Values of minimum direct gaps for crystals of space group P-6m2

Calculations with WC in GPAW 26.7.0 gave minimum direct gaps for 8 crystals of space group P-6m2. The table collects the results. The structures used here come from an earlier relaxation with r2SCAN. The mean atomic mass is taken from the formula, not from the calculations. Whether these crystals can all be made is not shown by such calculations. Some are purely hypothetical.

\begin{tabular}{lrr}
\hline
crystal & mean atomic mass (u) & minimum direct gap (eV) \\
\hline
Al2CuAgO4 & 36.17 & 1.954 \\
LuSc2AlO6 & 38.79 & 3.575 \\
ScGaIn2O6 & 44.03 & 1.997 \\
Ga2CuAgO4 & 46.86 & 1.088 \\
YGaIn2O6 & 48.43 & 1.645 \\
LuGaIn2O6 & 57.03 & 1.496 \\
SrPt2PbO6 & 78.10 & 1.432 \\
CuAgBi2O4 & 81.67 & 1.253 \\
\hline
\end{tabular}

The minimum direct gap is largest for LuSc2AlO6 (3.575 eV). It is smallest for Ga2CuAgO4 (1.088 eV). Crystals with a higher mean atomic mass mostly have a smaller minimum direct gap. The rule has exceptions. Compare LuGaIn2O6 with Ga2CuAgO4. The mean atomic mass of LuGaIn2O6 is higher: 57.03 u against 46.86 u. The minimum direct gap of LuGaIn2O6 is larger: 1.496 eV against 1.088 eV.